# On the transverse speed of sound, mean nearest-neighbour distance and Poisson's ratio of crystals of three elements

In the table that follows, 14 crystals of three elements are listed together with their transverse speed of sound, mean nearest-neighbour distance and Poisson's ratio. These values were not measured but calculated, with revPBE+D3(BJ) in CP2K. Unlike the other columns, the mean atomic mass was not calculated but taken from the chemical formula.

| crystal | transverse speed of sound (km/s) | mean atomic mass (u) | mean nearest-neighbour distance (Å) | Poisson's ratio |
|---|---|---|---|---|
| Cd4TeSe3 (P-43m) | 1.37 | 102 | 2.67 | 0.40 |
| Cd4Te3Se (P-43m) | 1.41 | 114 | 2.72 | 0.38 |
| Cd5TeSe4 (I-4m2) | 1.45 | 101 | 2.67 | 0.39 |
| Cd2TeSe (P-4m2) | 1.46 | 108 | 2.70 | 0.38 |
| Cd2SeS (P-4m2) | 1.58 | 84 | 2.57 | 0.39 |
| AlIn2Sb3 (P3m1) | 2.08 | 104 | 2.73 | 0.29 |
| InAlSb2 (P-4m2) | 2.20 | 96 | 2.70 | 0.29 |
| Zn2SeS (P-4m2) | 2.45 | 60 | 2.36 | 0.32 |
| AlBSb2 (P-4m2) | 3.00 | 70 | 2.40 | 0.24 |
| MgCdO2 (P4/mmm) | 3.52 | 42 | 2.28 | 0.28 |
| Al3As2P (P3m1) | 3.64 | 44 | 2.39 | 0.27 |
| Al2AsP (R3m) | 3.81 | 40 | 2.36 | 0.27 |
| AlInO3 (R32) | 3.86 | 38 | 1.98 | 0.30 |
| B3SbAs2 (Imm2) | 4.53 | 51 | 2.08 | 0.14 |

The values of the Poisson's ratio spanned the range between B3SbAs2, with 0.14, and Cd4TeSe3, with 0.40. As a tendency, the transverse speed of sound decreased across the table as the Poisson's ratio increased.

One exception was AlInO3: its Poisson's ratio was higher than that of AlBSb2 (0.30 against 0.24), yet its transverse speed of sound, 3.86 km/s, was higher than the 3.00 km/s of AlBSb2. Averaged over the 6 crystals that contain selenium, the Poisson's ratio came to 0.38, against 0.26 for the remaining crystals.